For each of 11 films that contain gallium, the table gives the surface energy and mean nearest-neighbour distance as calculated with PET-OMAD-S in UPET 0.3.1.

\begin{tabular}{lrrrr}
\hline
crystal & crystal structure & film & surface energy (J/m²) & mean nearest-neighbour distance (Å) \\
\hline
Ga2In2AsP3(11-20) & R3m & 10.2 Å & 0.6 & 2.4115 \\
GaAs(10-10) & wurtzite & 13.9 Å & 0.6 & 2.4278 \\
Ga3Bi2P(100) & Imm2 & 8.5 Å & 0.4 & 2.4769 \\
Ga3AlAs4(11-20) & R3m & 8.0 Å & 0.7 & 2.4383 \\
Al2GaInSbAs3(010) & Cm & 8.3 Å & 0.6 & 2.4921 \\
GaN(110) & rock salt & 10.5 Å & 1.9 & 2.0433 \\
GaMoSi(0001) & P3\_212 & 6.6 Å & 2.2 & 2.5396 \\
Ta3Ga2(100) & P4/mbm & 10.3 Å & 2.8 & 2.5832 \\
Ga5Sb3As2(11-20) & R3m & 6.4 Å & 0.5 & 2.5400 \\
Ga2AsP(010) & Cm & 17.6 Å & 0.7 & 2.3647 \\
GaInTeS(100) & Pmn2\_1 & 6.1 Å & 0.5 & 2.5317 \\
\hline
\end{tabular}

In this table the surface energy and the mean nearest-neighbour distance show no clear relation. The largest mean nearest-neighbour distance in the table belongs to Ta3Ga2(100), at 2.5832 Å, and the smallest to GaN(110), at 2.0433 Å.